**Crystals that contain tellurium: bulk modulus, refractive index and maximum zone-centre phonon frequency without LO shift**

For 7 crystals that contain tellurium, I calculated the bulk modulus, refractive index and maximum zone-centre phonon frequency without LO shift with PBEsol in the unnamed plane-wave code. The results are in the table below.

<table>
<tr><th>crystal</th><th>bulk modulus (GPa)</th><th>long-wavelength refractive index</th><th>max. phonon at Γ, no LO shift (cm⁻¹)</th></tr>
<tr><td>LiPTeO6 (Imma)</td><td>148.3</td><td>1.93</td><td>1003.48</td></tr>
<tr><td>LiTaTeO6 (Imma)</td><td>114.5</td><td>1.98</td><td>911.75</td></tr>
<tr><td>SrPtTeO6 (P312)</td><td>104.1</td><td>2.12</td><td>656.60</td></tr>
<tr><td>Be2Cd2Te3Se (C2)</td><td>52.8</td><td>2.85</td><td>478.18</td></tr>
<tr><td>Mg4Te3S (Cm)</td><td>38.8</td><td>2.32</td><td>307.56</td></tr>
<tr><td>Li2ZnGeTe2Se2 (P1)</td><td>32.8</td><td>2.73</td><td>373.62</td></tr>
<tr><td>LiTaCu2Te4 (P-42m)</td><td>20.2</td><td>2.78</td><td>366.97</td></tr>
</table>

There is a general tendency for the bulk modulus to be higher where the maximum zone-centre phonon frequency without LO shift is higher. For Li2ZnGeTe2Se2 and Mg4Te3S the tendency is reversed. The maximum zone-centre phonon frequency without LO shift is 373.62 cm⁻¹ for Li2ZnGeTe2Se2 and 307.56 cm⁻¹ for Mg4Te3S, while the bulk modulus is 32.8 GPa and 38.8 GPa, so that the bulk modulus of Li2ZnGeTe2Se2 is lower despite its higher maximum zone-centre phonon frequency without LO shift. At 1003.48 cm⁻¹, the maximum zone-centre phonon frequency without LO shift of LiPTeO6 is the highest in the table. That of Mg4Te3S, at 307.56 cm⁻¹, is the lowest. The 3 crystals that contain oxygen have a mean maximum zone-centre phonon frequency without LO shift of 857.28 cm⁻¹, the others one of 381.58 cm⁻¹.